Table of effective electron mass, minimum direct gap and lattice parameter a for crystals of space group P-6m2 that contain nitrogen

Below are 10 crystals of space group P-6m2 that contain nitrogen. For each, the effective electron mass, minimum direct gap and lattice parameter a were calculated with r2SCAN+D3(BJ), using VASP.

| crystal | electron mass (mₑ) | minimum direct gap (eV) | a (Å) |
|---|---|---|---|
| Al2PN | 0.2 | 1.664 | 3.6269 |
| InBAsN | 0.2 | 0.981 | 3.4722 |
| InBPN | 0.3 | 0.980 | 3.4072 |
| Al4PN3 | 0.3 | 1.927 | 3.3613 |
| AlBAsN | 0.2 | 0.845 | 3.2383 |
| AlBPN | 0.2 | 1.001 | 3.1484 |
| GaBN2 | 0.6 | 2.083 | 2.9240 |
| B2PN | 0.1 | 0.575 | 2.9046 |
| Al2GaB3N6 | 0.8 | 2.073 | 2.8802 |
| AlB3N4 | 0.8 | 3.072 | 2.6954 |

The minimum direct gap reaches its maximum for AlB3N4 and its minimum for B2PN. The two values are 3.072 eV and 0.575 eV. Crystals with a larger effective electron mass tend to have a larger minimum direct gap as well. The rule is not strict. Not every pair follows this. InBPN has an effective electron mass of 0.3 mₑ, and Al2PN one of 0.2 mₑ. The minimum direct gap of InBPN is smaller, however, at 0.980 eV compared with 1.664 eV.